# Films that contain magnesium, computed surface energy and mean nearest-neighbour distance

Calculated surface energy and mean nearest-neighbour distance for 10 films that contain magnesium follow. Method: MACE-MPA-0, program: MACE.

<table>
<tr><th>crystal</th><th>crystal structure</th><th>film</th><th>surface energy (J/m²)</th><th>mean nearest-neighbour distance (Å)</th></tr>
<tr><td>MgGeN2(11-20)</td><td>P3m1</td><td>9.6 Å</td><td>1.24</td><td>1.87</td></tr>
<tr><td>MgNiF4(100)</td><td>Cmmm</td><td>6.6 Å</td><td>0.72</td><td>1.96</td></tr>
<tr><td>Mg2ZnCdO4(010)</td><td>Cm</td><td>8.4 Å</td><td>0.98</td><td>1.98</td></tr>
<tr><td>Mg2ZnO3(100)</td><td>C2/m</td><td>19.2 Å</td><td>0.68</td><td>2.13</td></tr>
<tr><td>Mg3ZnS4(110)</td><td>P4/mmm</td><td>12.7 Å</td><td>0.35</td><td>2.53</td></tr>
<tr><td>MgCdSe2(110)</td><td>I-42d</td><td>8.5 Å</td><td>0.35</td><td>2.57</td></tr>
<tr><td>MgRh(110)</td><td>CsCl type</td><td>6.6 Å</td><td>1.48</td><td>2.68</td></tr>
<tr><td>Mg2TaPt3(101)</td><td>P4/mmm</td><td>11.1 Å</td><td>1.69</td><td>2.70</td></tr>
<tr><td>Mg2Ag5(001)</td><td>C2/m</td><td>13.2 Å</td><td>0.92</td><td>2.87</td></tr>
<tr><td>MgSn(100)</td><td>Pmmn</td><td>8.9 Å</td><td>0.53</td><td>2.97</td></tr>
</table>

In this set, mean nearest-neighbour distance does not follow surface energy in any clear way. Mean nearest-neighbour distance is largest for MgSn(100), at 2.97 Å, and smallest for MgGeN2(11-20), at 1.87 Å.